### Calculated Young's modulus, bulk modulus and volume per atom: crystals of space group Pmn2_1

Here we have 11 crystals of space group Pmn2_1, and for each one the table lists the Young's modulus, bulk modulus and volume per atom, all calculated with MACE-MPA-0 in MACE 0.3.16. Here the calculations say nothing about whether each crystal can be made. Some of them exist only on paper.

```
crystal	Young's modulus (GPa)	bulk modulus (GPa)	volume per atom (Å³)
CdTeO4	43.4	41.0	15.398
Ga6BiSbAs4	63.8	50.8	26.184
GaPd2Sb	82.8	88.8	18.249
ZrSiSnC	101.7	88.3	16.797
ZrPtSi2	121.4	150.4	15.720
CoAuSi2	122.5	157.2	14.066
Ga6CoIr	130.8	105.9	16.805
TaNbO4	185.8	214.7	12.163
V2CoRuSi2	194.6	196.5	12.915
ZrHfN	222.1	175.8	15.773
TiVCo2Si2	229.3	191.7	12.633
```

Of all the crystals here, TiVCo2Si2 gives the highest Young's modulus, 229.3 GPa, and CdTeO4 the lowest Young's modulus, 43.4 GPa. On the whole, bulk modulus and Young's modulus go up together, in the sense that crystals whose bulk modulus is higher mostly have a higher Young's modulus.

One exception is TaNbO4 against ZrHfN: TaNbO4 has the higher bulk modulus (214.7 GPa against 175.8 GPa), yet its Young's modulus is lower, 185.8 GPa against 222.1 GPa. The 3 crystals that contain gallium have a mean Young's modulus of 92.5 GPa, and the rest a mean of 152.6 GPa.